# Crystals that contain gallium and their calculated mean nearest-neighbour distance, density and band gap

The table below lists the mean nearest-neighbour distance, density and band gap of 18 crystals that contain gallium, calculated with vdW-DF3-opt2 in Quantum ESPRESSO 7.5.

| crystal | structure | mean nearest-neighbour distance (Å) | density (g/cm³) | band gap (eV) |
|---|---|---|---|---|
| GaAgSe2 | P-4m2 | 2.5007 | 5.572 | 0.0 |
| GaInCdSiAs4 | I-4 | 2.4651 | 5.159 | 0.0 |
| GaCo | CsCl type | 2.4696 | 9.212 | 0.0 |
| GaWS4 | C2/m | 2.3446 | 5.665 | 0.0 |
| GaAgTe2 | P-4m2 | 2.7030 | 5.809 | 0.0 |
| VGa | Cmcm | 2.5157 | 7.207 | 0.0 |
| AlGaPN | P3m1 | 2.0439 | 3.746 | 0.0 |
| Ga2In4As3N3 | P3m1 | 2.2283 | 5.964 | 0.0 |
| GaCd2AgSe4 | I-42m | 2.5095 | 5.604 | 0.3 |
| GaCd2AgSe2S2 | Fmm2 | 2.4273 | 5.205 | 0.6 |
| InGaZnO4 | R3m | 1.9937 | 6.282 | 1.1 |
| Al3Ga2InN6 | P3m1 | 1.9309 | 4.953 | 1.2 |
| GaN | zinc blende | 1.9567 | 6.028 | 1.6 |
| MgZnGaAgS4 | I-4 | 2.3502 | 3.857 | 1.7 |
| Li2Ga2TeO3 | C2 | 1.9583 | 3.959 | 1.8 |
| Li2Ga2TeS3 | C2 | 2.3708 | 3.551 | 2.4 |
| Ga2O3 | R-3c | 1.9348 | 6.338 | 2.5 |
| GaAlN2 | Cmmm | 1.9000 | 4.479 | 2.7 |

Those 3 crystals that contain oxygen show a mean band gap of 1.8 eV, whereas the others show 0.7 eV. The data indicate an inverse tendency: where the band gap is larger, the mean nearest-neighbour distance is mostly smaller. One departure from the trend involves GaCd2AgSe2S2 and AlGaPN: GaCd2AgSe2S2 has the larger band gap of the two (0.6 eV versus 0.0 eV) but the larger mean nearest-neighbour distance (2.4273 Å versus 2.0439 Å). Li2Ga2TeS3 and InGaZnO4 likewise do not follow the tendency. With 2.4 eV, the band gap of Li2Ga2TeS3 is larger than the 1.1 eV of InGaZnO4, but its mean nearest-neighbour distance (2.3708 Å) is larger than that of InGaZnO4 (1.9937 Å).